# Maximum atomic spin moment and mean nearest-neighbour distance of single layers

Using SIESTA with vdW-DF-cx, we calculated the maximum atomic spin moment and mean nearest-neighbour distance of 15 single layers. The table summarises these values.

| crystal | max. spin moment of an atom (μB) | mean nearest-neighbour distance (Å) |
|---|---|---|
| MnBi2Te4 | 4.3 | 2.99 |
| FeNiBr4 | 3.6 | 2.56 |
| V2FeO6 | 3.1 | 1.91 |
| CrCl3 | 2.9 | 2.34 |
| Mn2FeO6 | 2.7 | 1.89 |
| CoCl2 | 2.5 | 2.41 |
| CoNiBr4 | 2.4 | 2.54 |
| VPt2Te6 | 1.9 | 2.72 |
| VPt2Se6 | 1.4 | 2.54 |
| NiSnBr4 | 1.4 | 2.65 |
| NiCuBr4 | 1.3 | 2.53 |
| VPt2S6 | 1.1 | 2.39 |
| VSnS4 | 0.8 | 2.42 |
| CoO2 | 0.7 | 1.87 |
| VMoSe4 | 0.6 | 2.52 |

MnBi2Te4 has the largest maximum atomic spin moment of the table, 4.3 μB. At the other end is VMoSe4, with 0.6 μB. If we compare the maximum atomic spin moment with the mean nearest-neighbour distance, no consistent pattern appears for these crystals. If we separate out the 3 crystals that contain iron, their maximum atomic spin moment averages 3.1 μB. For the rest, the average is 1.8 μB.